## Band gap, mean nearest-neighbour distance and density for crystals that contain cadmium

We calculated the band gap, mean nearest-neighbour distance and density of 11 crystals that contain cadmium at the vdW-DF-cx level with SIESTA 5.4.2. The values are listed in the table below. We note that the mean atomic mass follows from the composition and was not computed.

| crystal | mean atomic mass (u) | band gap (eV) | mean nearest-neighbour distance (Å) | density (g/cm³) |
|---|---|---|---|---|
| ZnCd3O4 (Pmm2) | 58 | 0.000 | 2.139 | 6.65 |
| CdCoF4 (Cmmm) | 41 | 0.151 | 2.068 | 5.05 |
| CsCdSb (P4/nmm) | 122 | 0.000 | 3.239 | 5.68 |
| CdHg4Te5 (I-4m2) | 155 | 0.000 | 2.837 | 7.33 |
| MgZn2CdO4 (Amm2) | 41 | 0.791 | 2.002 | 5.01 |
| CdAg5Sn2 (Pmm2) | 111 | 0.000 | 2.927 | 9.73 |
| MgCdSe2 (R3m) | 74 | 1.282 | 2.618 | 4.38 |
| Cd2SeS (R3m) | 84 | 0.745 | 2.551 | 5.27 |
| AlCdSbSe (R3m) | 85 | 0.530 | 2.571 | 4.84 |
| Cd2HgS3 (I-4m2) | 87 | 0.613 | 2.552 | 5.61 |
| CdSiAs2 (I-42d) | 73 | 0.500 | 2.458 | 4.94 |

CsCdSb (5.68 g/cm³) and Cd2HgS3 (5.61 g/cm³) differ little in density. Their band gaps, 0.000 eV and 0.613 eV, are however clearly distinct. In most cases, a crystal whose density is higher has a band gap that is smaller. The trend does not hold for Cd2SeS and CdSiAs2. The density is higher for Cd2SeS (5.27 g/cm³) than for CdSiAs2 (4.94 g/cm³), but the band gap of Cd2SeS, 0.745 eV, is larger than the 0.500 eV of CdSiAs2.